Here we look at 11 crystals of four elements. For each one, the density and minimum direct gap were computed with PBEsol, using VASP, and the results are collected in the table.

\begin{tabular}{lrrr}
\hline
crystal & structure & density (g/cm³) & minimum direct gap (eV) \\
\hline
KNaTa2O6 & P4/mmm & 6.90 & 2.3 \\
ZnCdHgTe3 & Cm & 6.57 & 0.2 \\
Pb6Te3Se2S & P3m1 & 6.41 & 0.9 \\
YSc2Ga2N5 & R-3m & 5.82 & 1.5 \\
AlGaInN3 & Cc & 5.72 & 1.7 \\
Ba2LaNbO6 & Pmm2 & 5.67 & 2.8 \\
Sc2GeTe2Se2 & I-4m2 & 5.34 & 0.4 \\
Na6WSnO8 & P2 & 4.80 & 2.6 \\
Mg3Cd2Te2Se3 & R3m & 4.44 & 0.5 \\
Mg2TiSnO6 & P4/mmm & 4.35 & 2.1 \\
Cs6ZnSnS6 & Cm & 3.93 & 2.0 \\
\hline
\end{tabular}

Of all the crystals listed, KNaTa2O6 has the highest density and Cs6ZnSnS6 the lowest density, with 6.90 g/cm³ and 3.93 g/cm³. Plotting minimum direct gap against density for these crystals would give no clear trend. Averaged over the 3 crystals that contain tin, the density is 4.36 g/cm³, compared with 5.86 g/cm³ for the remaining crystals.

It is worth remembering that not all of these crystals may be possible to make. Calculations like these cannot tell us that, and some exist only on paper.